### Computed volume per atom and density for a set of crystals of space group P4/mmm that contain oxygen

The entries of the following table give the volume per atom and density of 12 crystals of space group P4/mmm that contain oxygen, as computed with PBE in VASP 6.6.1. Of the quantities in the table, the mean atomic mass is the one that follows from the formula rather than from a calculation.

| crystal | volume per atom (Å³) | mean atomic mass (u) | density (g/cm³) |
|---|---|---|---|
| La2Zr2O | 33.6 | 95 | 4.7 |
| GeSb3O2 | 22.8 | 78 | 5.7 |
| Mg3Te2O | 22.2 | 57 | 4.3 |
| ZrPb2O3 | 22.1 | 92 | 6.9 |
| Cd2BiO2 | 21.5 | 93 | 7.2 |
| Na5RuSO2 | 20.2 | 31 | 2.6 |
| LuHfO | 16.7 | 123 | 12.2 |
| ZnGeO2 | 16.2 | 43 | 4.3 |
| Zn4BeO | 13.9 | 48 | 5.7 |
| TaPbO4 | 11.9 | 75 | 10.5 |
| LiHfO2 | 10.2 | 54 | 8.8 |
| MgO5 | 10.2 | 17 | 2.8 |

The two ends of the range in density are marked by LuHfO, with 12.2 g/cm³, and by Na5RuSO2, with 2.6 g/cm³. On the whole, the mean atomic mass follows the density, with crystals of higher density mostly showing a higher mean atomic mass. The trend does not hold for every pair. For LiHfO2 the density is 8.8 g/cm³, higher than the 4.7 g/cm³ of La2Zr2O, but the mean atomic mass of LiHfO2 is 54 u, which is lower than the 95 u found for La2Zr2O. The heavier atoms of La2Zr2O would by themselves make it denser than LiHfO2. They are, however, spread over more room (33.6 Å³ per atom against 10.2 Å³), and this more than compensates, so that La2Zr2O ends up with the lower density.